Here are the calculated effective electron mass and band gap for 13 crystals of space group I4_1/amd, obtained with PBEsol in Quantum ESPRESSO. Unlike the other columns, the mean atomic mass follows directly from the formula.

| crystal | mean atomic mass (u) | electron mass (mₑ) | band gap (eV) |
|---|---|---|---|
| ZrO2 | 41.07 | 0.61 | 3.91 |
| ScNO4 | 20.49 | 0.97 | 3.41 |
| LiGaO2 | 27.17 | 0.35 | 3.36 |
| KScO2 | 29.01 | 0.79 | 2.61 |
| SnSiO4 | 35.13 | 0.27 | 2.26 |
| ScSbO4 | 38.45 | 0.37 | 2.14 |
| BaAg2O2 | 77.01 | 0.97 | 1.85 |
| SrCu2O2 | 49.34 | 0.28 | 1.70 |
| SrAg2O2 | 67.07 | 0.97 | 1.51 |
| HfZnN2 | 67.97 | 0.39 | 1.07 |
| YAlN2 | 35.98 | 0.33 | 1.05 |
| LiInS2 | 46.47 | 0.49 | 0.91 |
| LiInSe2 | 69.93 | 0.45 | 0.31 |

Close in mean atomic mass (67.07 u for SrAg2O2, 67.97 u for HfZnN2), the two differ clearly in effective electron mass: 0.97 mₑ and 0.39 mₑ. I see no clear link between the mean atomic mass and the effective electron mass here.